### Computed elastic constant C44, Young's modulus and Poisson's ratio of selected crystals that contain cadmium

We calculated the elastic constant C44, Young's modulus and Poisson's ratio of 11 crystals that contain cadmium with PBE in SIESTA, and the table summarizes the results.

| crystal | structure | C44 (GPa) | Young's modulus (GPa) | Poisson's ratio |
|---|---|---|---|---|
| CdHgS2 | P-4m2 | 23.4 | 45 | 0.380 |
| CdSe | zinc blende | 19.8 | 38 | 0.360 |
| Cd3HgSeS3 | P3m1 | 13.2 | 41 | 0.369 |
| CdSnS2 | R-3m | 29.4 | 70 | 0.313 |
| InCd3 | Cu3Au type | 4.6 | 21 | 0.413 |
| CdPtCl6 | R-3 | 17.2 | 41 | 0.318 |
| In2Cd | antifluorite | 5.4 | 16 | 0.423 |
| CdTe | zinc blende | 15.1 | 29 | 0.364 |
| MgZn2CdS4 | P3m1 | 17.4 | 54 | 0.341 |
| CdHg4Te5 | I-4m2 | 20.6 | 39 | 0.328 |
| ZnCdO2 | R3m | 21.6 | 74 | 0.402 |

The elastic constant C44 and the Young's modulus tend to go together in this table: a higher elastic constant C44 usually comes with a higher Young's modulus. CdSe and Cd3HgSeS3 go against this trend. CdSe has the higher elastic constant C44 of the two (19.8 GPa against 13.2 GPa), yet its Young's modulus (38 GPa) is lower than that of Cd3HgSeS3 (41 GPa). ZnCdO2 has the highest Young's modulus in the table (74 GPa), and In2Cd the lowest (16 GPa). If we separate out the 4 crystals that contain sulfur, their mean Young's modulus comes to 52 GPa, against 37 GPa for the rest.